Outward shift of the neighbours, gap between filled and empty levels and maximum shift of a host atom in a set of point defects in crystals that contain silicon

I calculated the outward shift of the neighbours, gap between filled and empty levels and maximum shift of a host atom of 10 point defects in crystals that contain silicon with PBE in VASP 6.6.1 and list the results in the table below.

| crystal | crystal structure | defect | mean outward shift of neighbours (Å) | gap between filled and empty levels (eV) | max. shift of a host atom (Å) |
|---|---|---|---|---|---|
| CrSi2 | P6_222 | Cr vacancy, cell of 26 atoms | -0.03 | 0.000 | 0.1 |
| SiS2 | I-42d | S vacancy, cell of 29 atoms | -0.35 | 2.823 | 0.6 |
| Si | R-3 | Si vacancy (site 2 of 2), cell of 31 atoms | -0.39 | 0.000 | 1.2 |
| SiGe3 | P3m1 | Ge vacancy (site 6 of 6), cell of 31 atoms | -0.64 | 0.000 | 2.2 |
| SiSnC2 | P3m1 | C vacancy (next to 4 Si), cell of 31 atoms | 0.06 | 0.151 | 0.2 |
| LaAlSi | I4_1md | Si-on-Al antisite, cell of 30 atoms | -0.03 | 0.000 | 0.1 |
| Si2GeO6 | C2 | O vacancy (site 1 of 3), cell of 35 atoms | -0.29 | 4.484 | 0.4 |
| Cd3SiO5 | P4/nmm | O vacancy (1-fold site), cell of 35 atoms | -0.49 | 1.164 | 0.5 |
| ZrHfSi2O8 | I-4m2 | Zr-on-Si antisite (site 1 of 2), cell of 36 atoms | 0.24 | 4.663 | 0.3 |
| SiGeSn2O8 | C2/m | Si-on-Sn antisite, cell of 36 atoms | -0.20 | 0.965 | 0.2 |

At the upper end of the outward shift of the neighbours values lies the Zr-on-Si antisite in ZrHfSi2O8 with 0.24 Å. At the lower end lies the Ge vacancy in SiGe3 with -0.64 Å. Across the table, the maximum shift of a host atom and the outward shift of the neighbours broadly move in opposite directions. Compare the Zr-on-Si antisite in ZrHfSi2O8 and the Cr vacancy in CrSi2. The maximum shift of a host atom of the Zr-on-Si antisite in ZrHfSi2O8 is larger (0.3 Å against 0.1 Å), but its outward shift of the neighbours is larger (0.24 Å against -0.03 Å), contrary to the tendency. I find a mean outward shift of the neighbours of -0.38 Å for the 3 crystals that contain germanium, and of -0.14 Å for all others.